### Crystals that contain tin: mean nearest-neighbour distance and estimated Vickers hardness

We start with a table of 9 crystals that contain tin. Its columns show the mean nearest-neighbour distance and estimated Vickers hardness, each calculated with tblite 0.8.0 at the GFN1-xTB level.

```json
[
  {"crystal": "Si3GeSnC3", "structure": "P3m1", "mean nearest-neighbour distance (Å)": 2.00, "estimated Vickers hardness (GPa)": 8.92},
  {"crystal": "Si8GeSn", "structure": "R3m", "mean nearest-neighbour distance (Å)": 2.43, "estimated Vickers hardness (GPa)": 5.67},
  {"crystal": "Si4GeSn", "structure": "I-4m2", "mean nearest-neighbour distance (Å)": 2.45, "estimated Vickers hardness (GPa)": 4.86},
  {"crystal": "Si5GeSn2", "structure": "Cm", "mean nearest-neighbour distance (Å)": 2.46, "estimated Vickers hardness (GPa)": 4.61},
  {"crystal": "Si2Ge2Sn", "structure": "Cm", "mean nearest-neighbour distance (Å)": 2.46, "estimated Vickers hardness (GPa)": 4.84},
  {"crystal": "Si5Sn3", "structure": "P-43m", "mean nearest-neighbour distance (Å)": 2.47, "estimated Vickers hardness (GPa)": 3.88},
  {"crystal": "Si3Ge5Sn4", "structure": "Cm", "mean nearest-neighbour distance (Å)": 2.48, "estimated Vickers hardness (GPa)": 3.87},
  {"crystal": "Si2Ge2Sn", "structure": "R3m", "mean nearest-neighbour distance (Å)": 2.49, "estimated Vickers hardness (GPa)": 4.08},
  {"crystal": "GeSn", "structure": "Pmma", "mean nearest-neighbour distance (Å)": 2.57, "estimated Vickers hardness (GPa)": 3.16}
]
```

There is a tendency here: the larger the mean nearest-neighbour distance, the lower the estimated Vickers hardness. It does not hold for every pair. Compare Si2Ge2Sn (R3m) with Si5Sn3. Although Si2Ge2Sn (R3m) has the larger mean nearest-neighbour distance of the two (2.49 Å and 2.47 Å), its estimated Vickers hardness of 4.08 GPa is higher than the 3.88 GPa of Si5Sn3.